### Volume per atom and density across a set of crystals of space group P4/mmm

We calculated the volume per atom and density of 13 crystals of space group P4/mmm with PBEsol, using SIESTA 5.4.2. The results are shown in the table below. The mean atomic mass in the table comes from the formula of each crystal, not from the calculations.

```
crystal    volume per atom (Å³)  density (g/cm³)  mean atomic mass (u)
Na2ClF                   18.125             2.30                 25.11
Sr2ZrHfO6                13.908             6.46                 54.09
Li2InPTe                 21.613             4.41                 57.45
BaCaHf2O6                13.879             7.54                 63.04
Ti3Al2W                  15.954             6.62                 63.57
Ba2ZrPbO6                15.306             7.26                 66.91
Y2PBr2Cl                 27.394             4.08                 67.34
ScPb2SbO6                13.506             8.32                 67.71
Al2CuRh3                 12.984             9.09                 71.04
ZrTaPb2O6                13.745             9.45                 78.26
ZnRu2Ge                  13.396            10.54                 85.04
YPbS2                    23.359             6.40                 90.06
InCuPd2                  15.096            10.76                 97.80
```

There is a tendency in the table: where the density is higher, the volume per atom is usually smaller. It is a tendency, not a strict law, so some crystals may not follow it. InCuPd2 does not follow this pattern. Its density of 10.76 g/cm³ is higher than the 8.32 g/cm³ of ScPb2SbO6, yet its volume per atom, 15.096 Å³, is larger than that of ScPb2SbO6 (13.506 Å³). At first it may seem odd that InCuPd2 is denser than ScPb2SbO6 while having the larger volume per atom. The explanation lies in the atoms themselves: in InCuPd2 they are heavier on average, 97.80 u against 67.71 u. Since density is mean atomic mass over volume per atom, this is enough to make InCuPd2 the denser crystal. Taking the mean volume per atom over the 5 crystals that contain oxygen gives 14.069 Å³. For the remaining crystals, the mean is 18.490 Å³.